Calculated minimum direct gap, electron affinity and ionisation energy of films that contain zinc

I calculated the minimum direct gap, electron affinity and ionisation energy of 11 films that contain zinc with HSEsol, using the unnamed code, and the values are collected below. The crystal structures had been relaxed with PBEsol before these calculations.

| crystal | crystal structure | film | minimum direct gap (eV) | electron affinity (eV) | ionisation energy (eV) |
|---|---|---|---|---|---|
| Zn3CdO4(100) | – | 11 Å, Cd at the surface | 2.12 | 4.4 | 6.6 |
| Zn5Se2S3(100) | C2 | 17.3 Å | 2.29 | 4.1 | 6.4 |
| ZnO(100) | – | 11 Å, Zn at the surface | 2.58 | 4.2 | 6.7 |
| Zn3Hg2S5(11-20) | R3m | 5.9 Å | 2.72 | 3.9 | 6.6 |
| Zn5TeSe4(100) | I-4m2 | 4.1 Å | 2.92 | 3.0 | 5.9 |
| MgZn3O4(11-20) | R3m | 6.4 Å | 3.28 | 3.5 | 6.8 |
| Mg2Zn2CdS5(11-20) | R3m | 5.9 Å | 3.61 | 3.1 | 6.7 |
| BaSrZn2S2O2(010) | Amm2 | 3.9 Å | 3.87 | 2.0 | 5.9 |
| Mg2Zn3S5(11-20) | R3m | 7.7 Å | 3.90 | 3.0 | 6.9 |
| Mg3ZnO4(110) | P4/mmm | 8.5 Å | 4.43 | 1.8 | 5.8 |
| ScZnAlO4(11-20) | R3m | 8.0 Å | 4.82 | 2.2 | 7.0 |

In general, where the electron affinity is larger, the minimum direct gap tends to be smaller. Mg2Zn2CdS5(11-20) and Zn5TeSe4(100) go against this. Mg2Zn2CdS5(11-20) has the larger electron affinity of the two (3.1 eV against 3.0 eV), but its minimum direct gap of 3.61 eV is larger than the 2.92 eV of Zn5TeSe4(100). Zn3CdO4(100) has the largest electron affinity in the table (4.4 eV), and Mg3ZnO4(110) has the smallest electron affinity (1.8 eV).